Calculated surface energy, mean nearest-neighbour distance, work function and density of states near the Fermi level for a set of films that contain lead

The table lists surface energy, mean nearest-neighbour distance, work function and density of states near the Fermi level for 10 films that contain lead, calculated at the r2SCAN level with VASP 6.6.1.

| crystal | crystal structure | film | surface energy (J/m²) | mean nearest-neighbour distance (Å) | work function (eV) | DOS within 0.2 eV of the Fermi level (states/eV per atom) |
|---|---|---|---|---|---|---|
| Ti3Pb(0001) | P6_3/mmc | 4.7 Å | 1.453 | 2.78 | 4.153 | 1.9 |
| Lu2Pd2Pb(100) | P4/mbm | 7.7 Å | 1.247 | 2.84 | 3.535 | 0.6 |
| Y2Pd2Pb(100) | P4/mbm | 11.6 Å | 1.219 | 2.86 | 3.045 | 0.5 |
| RhPb(10-10) | P6/mmm | 6.5 Å | 1.150 | 2.73 | 4.039 | 0.8 |
| CaCdPb(10-10) | P-62m | 13.3 Å | 0.802 | 3.08 | 3.091 | 0.3 |
| GePb3C2(11-20) | P3m1 | 7.8 Å | 0.619 | 2.31 | 4.200 | 0.3 |
| RhPb2(101) | I4/mcm | 11.0 Å | 0.596 | 2.79 | 4.030 | 0.6 |
| Mg2Pb(10-10) | CdI2 type | 8.8 Å | 0.574 | 3.03 | 3.746 | 0.4 |
| BaPb3(0001) | R-3m | 5.7 Å | 0.341 | 3.33 | 2.616 | 0.5 |
| GePb2C(11-20) | R3m | 6.1 Å | -0.130 | 2.19 | 3.250 | 0.3 |

GePb3C2(11-20) has the largest work function (4.200 eV), BaPb3(0001) the smallest (2.616 eV). A larger mean nearest-neighbour distance tends to go with a smaller work function. Ti3Pb(0001) and GePb2C(11-20) run against this trend. The mean nearest-neighbour distance of Ti3Pb(0001) is larger (2.78 Å against 2.19 Å), but its work function is larger (4.153 eV against 3.250 eV).